### Computed formation energy and effective electron mass for crystals that contain nitrogen

This table lists the formation energy and effective electron mass of 10 crystals that contain nitrogen, calculated with PBE in GPAW 26.7.0.

| crystal | structure | formation energy (eV/atom) | electron mass (mₑ) |
|---|---|---|---|
| Ge2SnN4 | Imma | 0.21 | 0.13 |
| Ge2SnN4 | R3m | 0.19 | 0.12 |
| Ge2SnN4 | Pm | 0.18 | 0.18 |
| Ge3N4 | I-43d | 0.07 | 0.20 |
| SrMgZnN2 | P2/m | -0.48 | 0.14 |
| CaMgHN | I-4m2 | -0.57 | 0.42 |
| B6PN5 | Cm | -0.70 | 0.45 |
| Sc2AlIn2N5 | Imm2 | -0.75 | 0.18 |
| GaAlN2 | P-4m2 | -0.86 | 0.23 |
| Ti5SnN8 | R-3m | -0.97 | 0.49 |

The formation energy and the effective electron mass mostly move in opposite directions, so a higher formation energy usually means a smaller effective electron mass. CaMgHN and Sc2AlIn2N5 go against the trend. With -0.57 eV/atom against -0.75 eV/atom, CaMgHN has the higher formation energy, yet its effective electron mass of 0.42 mₑ is larger than the 0.18 mₑ of Sc2AlIn2N5. The mean formation energy is 0.16 eV/atom across the 4 crystals that contain germanium, compared with -0.72 eV/atom across the others.